Here is what I got for 8 crystals that contain oxygen. The table lists their longitudinal speed of sound, birefringence and refractive index, all calculated with r2SCAN in the unnamed code.

```
crystal	longitudinal speed of sound (km/s)	birefringence, extraordinary less ordinary index	long-wavelength refractive index
NaNbO3 (R-3)	5.843	-0.385	1.935
ScGaO3 (R-3c)	7.477	-0.135	2.127
ZrO2 (P4_2/nmc)	6.867	-0.130	2.253
Mg2SiGeO6 (R3)	9.012	-0.066	1.788
Rb2KTa3O9 (P3m1)	5.158	-0.034	2.199
Ca2ScBiO6 (R-3)	6.424	0.012	2.090
GeO2 (P3_121)	4.270	0.028	1.717
Li2TaNbO6 (R-3)	7.014	0.092	2.300
```

As far as I can tell, the refractive index doesn't follow the longitudinal speed of sound here, in either direction. Of all the entries, Mg2SiGeO6 comes out with the highest longitudinal speed of sound (9.012 km/s), while the lowest longitudinal speed of sound belongs to GeO2 (4.270 km/s).